### Crystals that contain cadmium: density, band gap and mean nearest-neighbour distance

The density, band gap and mean nearest-neighbour distance listed here for 19 crystals that contain cadmium are calculated values. We obtained them with PBEsol in VASP.

| crystal | structure | density (g/cm³) | band gap (eV) | mean nearest-neighbour distance (Å) |
|---|---|---|---|---|
| Mg2CdC3N6 | C2/m | 3.368 | 2.8 | 1.4867 |
| Mg3Zn2CdO6 | Pm | 4.547 | 1.1 | 1.9867 |
| MgGa3InCdO8 | R3m | 6.028 | 1.9 | 2.0233 |
| CdSnO2 | Cm | 5.948 | 0.9 | 2.1305 |
| ZnCdP4 | F222 | 4.218 | 0.8 | 2.3013 |
| MgCdCu4Sn2S8 | P-42m | 4.481 | 0.2 | 2.3285 |
| Zn3Cd3SeS5 | Cm | 4.756 | 1.2 | 2.3836 |
| MgCd4HgS6 | Cm | 4.889 | 1.0 | 2.5009 |
| ZnCd2Se3 | Imm2 | 5.581 | 0.6 | 2.5076 |
| CaZn5CdNi5 | P3m1 | 7.478 | 0.0 | 2.5132 |
| Sc4ZnCdSe8 | C2 | 4.225 | 1.8 | 2.5188 |
| NaLaZn2Cd2P4 | Pm | 5.110 | 0.7 | 2.5792 |
| Cd4HgSe5 | P3m1 | 6.105 | 0.0 | 2.6417 |
| CdPbSeS | I-4m2 | 7.384 | 0.0 | 2.7266 |
| Cd7Pt3 | Im-3m | 11.002 | 0.0 | 2.7532 |
| CdHg2Te3 | I-4m2 | 7.189 | 0.0 | 2.8174 |
| CdPb3Te2S2 | R-3m | 7.859 | 0.5 | 2.9722 |
| CaCdSn2 | Amm2 | 5.933 | 0.0 | 3.0127 |
| CdSnSbBr | Pmmn | 6.570 | 0.0 | 3.0292 |

A nearly equal mean nearest-neighbour distance does not mean a similar band gap. CaZn5CdNi5 has 2.5132 Å and 0.0 eV, Sc4ZnCdSe8 has 2.5188 Å and 1.8 eV. As a rule, the band gap is smaller where the mean nearest-neighbour distance is larger. This is a tendency, not a strict law. Compare Sc4ZnCdSe8 with ZnCdP4. Although Sc4ZnCdSe8 has the larger mean nearest-neighbour distance (2.5188 Å, against 2.3013 Å), its band gap of 1.8 eV is larger than the 0.8 eV of ZnCdP4. CdPb3Te2S2 and CaZn5CdNi5 also go against the tendency. The mean nearest-neighbour distance of CdPb3Te2S2 is 2.9722 Å and that of CaZn5CdNi5 is 2.5132 Å, while their band gaps are 0.5 eV and 0.0 eV, so the band gap of CdPb3Te2S2 is larger.